## Calculated minimum direct gap and effective electron mass of crystals of four elements

Calculated minimum direct gap and effective electron mass (method PBEsol+D3, code GPAW 26.7.0) are tabulated for 13 crystals of four elements. The structures used here come from an earlier relaxation with r2SCAN. The mean atomic mass follows directly from the composition and is not a calculated quantity.

```json
[
  {"crystal": "Be2AlCuS4 (I-42m)", "minimum direct gap (eV)": 2.5, "electron mass (mₑ)": 0.38, "mean atomic mass (u)": 30},
  {"crystal": "MgZn3Te2Se2 (P3m1)", "minimum direct gap (eV)": 0.4, "electron mass (mₑ)": 0.09, "mean atomic mass (u)": 79},
  {"crystal": "Be2GaCuS4 (I-42m)", "minimum direct gap (eV)": 2.3, "electron mass (mₑ)": 0.42, "mean atomic mass (u)": 35},
  {"crystal": "Zn2PHO5 (P-1)", "minimum direct gap (eV)": 3.4, "electron mass (mₑ)": 0.42, "mean atomic mass (u)": 27},
  {"crystal": "Zn2CdHgS4 (P3m1)", "minimum direct gap (eV)": 0.6, "electron mass (mₑ)": 0.10, "mean atomic mass (u)": 72},
  {"crystal": "Ga8GeSnO16 (P-1)", "minimum direct gap (eV)": 2.2, "electron mass (mₑ)": 0.25, "mean atomic mass (u)": 39},
  {"crystal": "Be2InCuS4 (I-42m)", "minimum direct gap (eV)": 1.5, "electron mass (mₑ)": 0.24, "mean atomic mass (u)": 41},
  {"crystal": "BeCd4Te3Se2 (Cm)", "minimum direct gap (eV)": 0.5, "electron mass (mₑ)": 0.07, "mean atomic mass (u)": 100},
  {"crystal": "Cs2AgSbCl6 (Fm-3m)", "minimum direct gap (eV)": 2.3, "electron mass (mₑ)": 0.34, "mean atomic mass (u)": 71},
  {"crystal": "AlAgSeS (I2_12_12_1)", "minimum direct gap (eV)": 1.5, "electron mass (mₑ)": 0.17, "mean atomic mass (u)": 61},
  {"crystal": "ZnCdSeS (P3m1)", "minimum direct gap (eV)": 0.7, "electron mass (mₑ)": 0.10, "mean atomic mass (u)": 72},
  {"crystal": "Al3BAsP3 (Pmm2)", "minimum direct gap (eV)": 0.8, "electron mass (mₑ)": 0.37, "mean atomic mass (u)": 32},
  {"crystal": "ZnBeSn2As4 (I-4)", "minimum direct gap (eV)": 0.4, "electron mass (mₑ)": 0.03, "mean atomic mass (u)": 76}
]
```

Crystals with a higher mean atomic mass tend to have a smaller effective electron mass. Cs2AgSbCl6 has a higher mean atomic mass than Be2InCuS4, 71 u against 41 u, but a larger effective electron mass, 0.34 mₑ against 0.24 mₑ. This runs against the trend. Averaged over the 3 crystals that contain cadmium, the effective electron mass is 0.09 mₑ, against 0.27 mₑ for the rest.

Synthesisability is outside the scope of these calculations, and some entries are hypothetical.